Screening lutetium-doped crystals that contain oxygen by substitution energy and distance to the site's neighbours

For each of 9 lutetium-doped crystals that contain oxygen, we calculated the substitution energy and distance to the site's neighbours with PET-OMat-S, using UPET.

| crystal | crystal structure | defect | substitution energy (eV) | mean distance to neighbours (Å) |
|---|---|---|---|---|
| LiNbO3 | R3c | Lu-doped, cell of 40 atoms | 2.319 | 2.19 |
| Zr3GeO8 | I-42m | Lu-doped, cell of 24 atoms | 1.730 | 2.17 |
| Ba2ZrSnO6 | P4/mmm | Lu-doped, cell of 30 atoms | 0.265 | 2.84 |
| LaYAl2O6 | R32 | Lu-doped, cell of 40 atoms | 0.136 | 2.24 |
| YNbO4 | P2/c | Lu-doped, cell of 24 atoms | -0.042 | 2.34 |
| YTaO4 | P2/c | Lu-doped, cell of 24 atoms | -0.063 | 2.37 |
| Ce2YO3 | P-3m1 | Lu-doped, cell of 24 atoms | -0.099 | 2.28 |
| NaScO2 | I4_1/amd | Lu-doped, cell of 32 atoms | -0.370 | 2.25 |
| IrO2 | P4_2/mnm | Lu-doped, cell of 24 atoms | -6.586 | 2.13 |

Set against the substitution energy, the distance to the site's neighbours of these crystals shows no evident trend. Of all the crystals in the table, Lu-doped LiNbO3 has the highest substitution energy (2.319 eV) and Lu-doped IrO2 has the lowest substitution energy (-6.586 eV).